Crystals of space group C2 that contain nitrogen compared by mean nearest-neighbour distance and density

Listed here are 14 crystals of space group C2 that contain nitrogen with their mean nearest-neighbour distance and density, all calculated at the PBE level using VASP.

| crystal | mean nearest-neighbour distance (Å) | density (g/cm³) |
|---|---|---|
| In3B5N8 | 1.590 | 4.7 |
| YScN2 | 2.298 | 5.1 |
| Al2Ga2P3N | 2.129 | 3.5 |
| Hf2CN | 2.283 | 13.1 |
| ScAlN2 | 2.082 | 4.1 |
| Al3B5N8 | 1.539 | 2.9 |
| Sc2GaInN4 | 2.216 | 5.9 |
| Sc3GaIn2N6 | 2.226 | 6.1 |
| Ta3Nb3P4N2 | 2.410 | 9.4 |
| Sc3B5N8 | 1.576 | 3.0 |
| In4AgAu3I4N4 | 2.326 | 7.1 |
| Ta3Nb3C4N2 | 2.126 | 10.3 |
| Zr3Si2GeN8 | 1.820 | 4.9 |
| YSc2AlGaInN6 | 2.163 | 5.6 |

Crystals with a larger mean nearest-neighbour distance tend to have a higher density as well. Compare YScN2 and Ta3Nb3C4N2: 2.298 Å against 2.126 Å for the mean nearest-neighbour distance, but 5.1 g/cm³ against 10.3 g/cm³ for the density, so the density of YScN2 is lower despite its larger mean nearest-neighbour distance.

YScN2 and Hf2CN are close in mean nearest-neighbour distance, 2.298 Å against 2.283 Å, but not in density, 5.1 g/cm³ against 13.1 g/cm³. The highest density belongs to Hf2CN (13.1 g/cm³), the lowest density to Al3B5N8 (2.9 g/cm³). Bear in mind that some of these crystals exist only on paper, and calculations of this kind do not tell us which can be made.